This table holds calculated values of elastic constant C33 and longitudinal speed of sound for 10 crystals of space group P3m1. The calculations used MACE-MPA-0 and were run in MACE. Unlike the other columns, the mean atomic mass comes from the formula and not from the calculations.

| crystal | C33 (GPa) | longitudinal speed of sound (km/s) | mean atomic mass (u) |
|---|---|---|---|
| GaAuS2 | 104.18 | 3.467 | 83 |
| GeSn2C | 119.24 | 4.016 | 81 |
| Ni2Ru5Si2Ge2 | 313.34 | 5.412 | 75 |
| AlIn5As2P4 | 118.22 | 4.672 | 73 |
| ZrHfAlN3 | 412.55 | 6.545 | 56 |
| Al2CuAg | 160.95 | 4.597 | 56 |
| CrCoAsP | 192.96 | 5.279 | 54 |
| Zr2NbSiC4 | 219.01 | 6.275 | 44 |
| Mg3Zn2CdO6 | 172.35 | 6.745 | 34 |
| B2PN | 483.91 | 10.074 | 17 |

Crystals with a higher longitudinal speed of sound mostly have a higher elastic constant C33 as well. An exception appears between Mg3Zn2CdO6 (longitudinal speed of sound 6.745 km/s, elastic constant C33 172.35 GPa) and Ni2Ru5Si2Ge2 (longitudinal speed of sound 5.412 km/s, elastic constant C33 313.34 GPa). The longitudinal speed of sound is higher for Mg3Zn2CdO6, but its elastic constant C33 is lower. No crystal in the table exceeds the elastic constant C33 of B2PN, and none falls below that of GaAuS2.